Listed: volume per atom and formation energy of 17 crystals of two elements. All values were calculated with PBE+SOC in VASP.

```
crystal     structure  volume per atom (Å³)  formation energy (eV/atom)
TiN         rock salt                  9.61                      -1.724
NbN         rock salt                 11.04                      -0.869
HfRu        CsCl type                 17.04                      -0.787
In2Pt    antifluorite                 22.58                      -0.448
In2Au    antifluorite                 24.76                      -0.250
WC            WC type                 10.49                      -0.180
AlSb      zinc blende                 30.28                      -0.162
GaSb      zinc blende                 30.05                      -0.158
NbRu        CsCl type                 16.08                      -0.133
NbRu             Cmmm                 16.10                      -0.042
SiGe             Pmm2                 22.12                       0.032
SiGe      zinc blende                 22.12                       0.038
SiGe         wurtzite                 22.10                       0.049
TiW3             Ama2                 16.19                       0.059
W3Mo             Ama2                 16.17                       0.086
AgMo3      Cu3Au type                 15.91                       0.412
AgW3       Cu3Au type                 16.02                       0.550
```

The formation energy of AgW3, 0.550 eV/atom, is the highest formation energy in the table. At the other end stands TiN with -1.724 eV/atom. The volume per atom does not follow the formation energy in any clear way here.